## Degree of spin polarisation near the Fermi level and maximum atomic spin moment across crystals that contain nickel

The table lists the degree of spin polarisation near the Fermi level and maximum atomic spin moment of 10 crystals that contain nickel, calculated with r2SCAN in the unnamed code. Unlike the other columns, the mean atomic mass follows from the formula rather than from the calculations.

```
crystal            mean atomic mass (u)  degree of spin polarisation (%)  max. spin moment of an atom (μB)
TiAl2Ni (I4/mmm)                   40.1                               48                             1.183
Fe2Ni2N (P4/mmm)                   48.6                               65                             2.631
Fe5Co4Ni (P4/mmm)                  57.4                               56                             3.129
FeCo3Ni3 (R3m)                     58.4                               71                             2.809
CoNi2Cu2 (R3m)                     60.7                               60                             1.992
Ni7Ru (Fm-3m)                      64.0                               66                             1.470
Ni7Pd (Fm-3m)                      64.7                               78                             0.870
MnInNi2 (Heusler)                  71.8                               52                             3.855
CaCoNiSn2 (I-4m2)                  79.0                                3                             1.417
Ni3Ag4Rh (R3m)                     88.8                               56                             0.827
```

Ni7Pd tops the table in degree of spin polarisation near the Fermi level with 78 %. CaCoNiSn2 sits at the bottom with 3 %. The table shows no clear relation between the degree of spin polarisation near the Fermi level and the mean atomic mass.